Crystals that contain nitrogen: maximum zone-centre phonon frequency without LO shift, Debye temperature, elastic constant C11 and elastic constant C12

Calculations with PET-OMat-S in UPET 0.3.1 give the maximum zone-centre phonon frequency without LO shift, Debye temperature, elastic constant C11 and elastic constant C12 shown here. The set holds 15 crystals that contain nitrogen.

| crystal | max. phonon at Γ, no LO shift (cm⁻¹) | elastic Debye temperature (K) | C11 (GPa) | C12 (GPa) |
|---|---|---|---|---|
| GaIn2Sb2N (P3m1) | 469.55 | 191.9 | 64.5 | 35.35 |
| Ca6BiSbN2 (Fm-3m) | 403.91 | 383.8 | 116.0 | 23.81 |
| In6AsN5 (P31m) | 533.15 | 336.2 | 166.7 | 73.51 |
| Al5As2N3 (I-4m2) | 576.82 | 498.7 | 167.5 | 89.19 |
| In5BN6 (P31m) | 758.48 | 425.1 | 220.2 | 106.90 |
| Mg4OsN4 (P-43m) | 578.39 | 516.6 | 228.0 | 77.57 |
| ScAl3Ga2N6 (P3m1) | 797.59 | 689.4 | 314.7 | 111.81 |
| YSc4N5 (R-3m) | 617.38 | 787.1 | 372.9 | 94.49 |
| Al5Ga2N7 (R3m) | 800.24 | 805.2 | 374.5 | 104.85 |
| Nb2Cr2CN (P4mm) | 602.08 | 621.5 | 405.4 | 210.89 |
| Zr2Hf2CN3 (R-3m) | 583.09 | 542.9 | 422.8 | 131.26 |
| Zr2Ru3N5 (R-3m) | 590.12 | 622.9 | 526.4 | 196.77 |
| CrMoCN (P-6m2) | 712.91 | 821.5 | 552.7 | 186.24 |
| MgWN2 (P6_3/mmc) | 763.41 | 674.2 | 592.5 | 178.13 |
| NbN (I4_1md) | 555.53 | 746.1 | 635.2 | 176.18 |

Crystals with a higher elastic constant C11 mostly have a higher Debye temperature as well. The trend is not strict. One exception is Zr2Hf2CN3 compared with ScAl3Ga2N6. The elastic constant C11 of Zr2Hf2CN3 is higher (422.8 GPa against 314.7 GPa). Its Debye temperature, 542.9 K, is still lower than the 689.4 K of ScAl3Ga2N6. The same happens with Zr2Ru3N5 and YSc4N5. Here Zr2Ru3N5 has a higher elastic constant C11 (526.4 GPa, compared with 372.9 GPa for YSc4N5). Its Debye temperature, however, is lower. The values are 622.9 K for Zr2Ru3N5 and 787.1 K for YSc4N5. Of the crystals listed, 3 contain indium. On average their Debye temperature is 317.7 K, against 642.5 K for the rest. Compare the two ends. CrMoCN shows the highest Debye temperature, 821.5 K. GaIn2Sb2N shows the lowest Debye temperature, 191.9 K.